### A comparison of effective hole mass, density and band gap across crystals of space group P1

This table summarizes calculated values of effective hole mass, density and band gap for 12 crystals of space group P1. Each value comes from PBEsol, as implemented in VASP 6.6.1.

```
crystal        hole mass (mₑ)  density (g/cm³)  band gap (eV)
YScAl2N4                0.469              4.7           0.93
AlAgTeS                 0.445              4.9           0.97
Zn2CdSe2S               0.272              5.2           1.10
ZnCd5W2N8               1.256              7.9           1.29
Li4C2S5O                1.775              1.8           1.69
Li4GeSn3N4O4            0.816              4.8           1.84
Li6Sb2SeS5              1.021              3.1           1.94
La8Se7SO4               0.747              6.2           2.04
TeH2O3                  2.400              4.5           3.25
SiGe2CN4O2              1.579              4.1           3.63
NaLiLa2Hf4O12           2.324              7.8           3.76
LuYSiGeO7               2.732              5.4           4.30
```

The effective hole mass ranges from 0.272 mₑ for Zn2CdSe2S to 2.732 mₑ for LuYSiGeO7. Crystals with a larger band gap tend to have a larger effective hole mass as well. Among the departures from this tendency is La8Se7SO4. Its band gap of 2.04 eV exceeds the 1.29 eV of ZnCd5W2N8, whereas its effective hole mass (0.747 mₑ) is smaller than the 1.256 mₑ found for ZnCd5W2N8. For the 7 entries that contain oxygen, the mean effective hole mass comes to 1.768 mₑ. The other entries average 0.693 mₑ.

The calculations leave open whether all of these crystals can be made. Several exist, so far, only on paper.